### Work function, density of states near the Fermi level and mean nearest-neighbour distance, films with (0001) faces

6 films with (0001) faces with their work function, density of states near the Fermi level and mean nearest-neighbour distance, calculated with WC in SIESTA 5.4.2.

```
crystal,crystal structure,film,work function (eV),DOS within 0.2 eV of the Fermi level (states/eV per atom),mean nearest-neighbour distance (Å)
La(0001),–,"9 Å, La at the surface",2.3,1.8,3.5913
Pb(0001),hcp,8.8 Å,3.9,0.9,3.5024
LaY2(0001),–,"9 Å, Y at the surface",2.4,2.2,3.4878
Mg3Cd(0001),–,"10 Å, Cd at the surface",3.5,0.5,3.0968
Li3Ag(0001),P6_3/mmc,11.6 Å,3.0,0.5,2.7385
Ti2O3(0001),R-3c,9.3 Å,2.6,1.0,1.9252
```

Crystals with a higher density of states near the Fermi level mostly have a smaller work function. Pb(0001) and Li3Ag(0001) go against this. Pb(0001) has the higher density of states near the Fermi level (0.9 states/eV per atom against 0.5 states/eV per atom) but a larger work function (3.9 eV against 3.0 eV).